Values of volume per atom and minimum optical phonon frequency for 13 crystals that contain oxygen are given below. They were computed with SevenNet using SevenNet-l3i5.

```
crystal     structure  volume per atom (Å³)  min. optical phonon at Γ (cm⁻¹)
ZnCdGeSnO6         R3                 11.92                            99.52
La2YAlO6           Pm                 17.22                            59.99
BaRu2PbO6       I-42m                 13.09                           −54.64
BaSr2Zr3O9     P4/mmm                 14.99                           −71.21
La5ScO9          P3m1                 15.76                           −78.15
SiGeSn2O8          P3                 20.71                           −78.88
Mg2ZnCd3O6       P2/m                 12.36                           −79.54
WO3         ReO3 type                 14.40                          −107.07
SrMgTeO          Cmcm                 23.55                          −132.28
Na2V2S3O3         R3m                 14.99                          −138.27
NbGaCd2O6      P4/mmm                 12.50                          −148.62
AlCdAuO4          R3m                 12.80                          −190.32
YMg2TaO6       P4/mmm                 14.13                          −321.78
```

Volume per atom and minimum optical phonon frequency show no clear relation in this table. A negative entry in a phonon frequency column stands for an imaginary frequency and marks the corresponding structure as unstable in this form.